Table of mean nearest-neighbour distance and density for crystals of space group Pmm2 that contain phosphorus

The table lists the mean nearest-neighbour distance and density of 6 crystals of space group Pmm2 that contain phosphorus, calculated with PBE in SIESTA 5.4.2. The column of mean atomic mass is obtained directly from the composition.

```
crystal     mean nearest-neighbour distance (Å)  mean atomic mass (u)  density (g/cm³)
BaCaPI                                    2.918                 83.82              3.1
AlTlAsP                                   2.504                 84.31              5.4
Al6Sb3As2P                                2.532                 59.00              3.7
AlInBiP                                   2.589                 95.44              5.3
Nb4AsP3                                   2.557                 67.43              6.8
Pd3AsP                                    2.427                 85.03              7.5
```

A higher density mostly goes with a smaller mean nearest-neighbour distance in these crystals. Counter to this, AlInBiP combines a higher density than Al6Sb3As2P (5.3 g/cm³ against 3.7 g/cm³) with a larger mean nearest-neighbour distance (2.589 Å against 2.532 Å). No crystal in the table exceeds BaCaPI in mean nearest-neighbour distance (2.918 Å), and none falls below Pd3AsP (2.427 Å).